Here I report calculated change in volume per atom and distance to the site's neighbours for 17 point defects in crystals that contain lead. All values come from CHGNet 0.3.0 calculations carried out in the chgnet package.

```
crystal     crystal structure                      defect  change in volume (%)  mean distance to neighbours (Å)
CdPb4Te5                 I4/m  Sb-doped, cell of 40 atoms                 -0.01                            3.100
Pb2SO5                   C2/m                      25% In                 -0.46                            2.565
ScTaPb2O6                Pmm2                    16.7% Cl                 30.85                            2.958
ZrTiPb2O6                P4mm                    8.33% Cl                 14.21                            2.555
SnPbSeS                  Pmm2                     12.5% P                  1.09                            2.908
PbSe                rock salt                     3.7% Hf                 -0.36                            2.727
K2Pb2SbP                 P3m1  Si-doped, cell of 24 atoms                  0.15                            2.720
PdPb2                  I4/mcm                      25% Pt                  0.25                            2.992
HfTiPb2O6                Pmm2                    16.7% Cl                 19.46                            2.953
CaMo2PbO8                 I-4                    12.5% Cl                 10.55                            2.518
TaPbSe2                 P-6m2                     11.1% W                 -0.19                            2.581
WMoPb2O8                  I-4  In-doped, cell of 24 atoms                 -5.85                            2.455
SnPb4Te5                 R-3m  In-doped, cell of 30 atoms                  0.25                            3.331
PbS                 rock salt  Mn-doped, cell of 32 atoms                 -2.26                            2.670
ScNbPb2O6                Amm2                     8.33% N                  0.35                            2.267
PbTe                rock salt  Sn-doped, cell of 32 atoms                 -0.52                            3.220
K2Si2Pb2O7                P-3   P-doped, cell of 26 atoms                  6.02                            2.395
```

Within this table, the distance to the site's neighbours and the change in volume per atom appear to be unrelated. Of all entries, In-doped SnPb4Te5 has the largest distance to the site's neighbours (3.331 Å) and ScNbPb2O6 with 8.33% N the smallest (2.267 Å). The mean distance to the site's neighbours is 3.217 Å for the 3 crystals that contain tellurium and 2.662 Å for those that do not. I find a similar distance to the site's neighbours for PdPb2 with 25% Pt and HfTiPb2O6 with 16.7% Cl, 2.992 Å against 2.953 Å, while the change in volume per atom separates them clearly, 0.25 % against 19.46 %.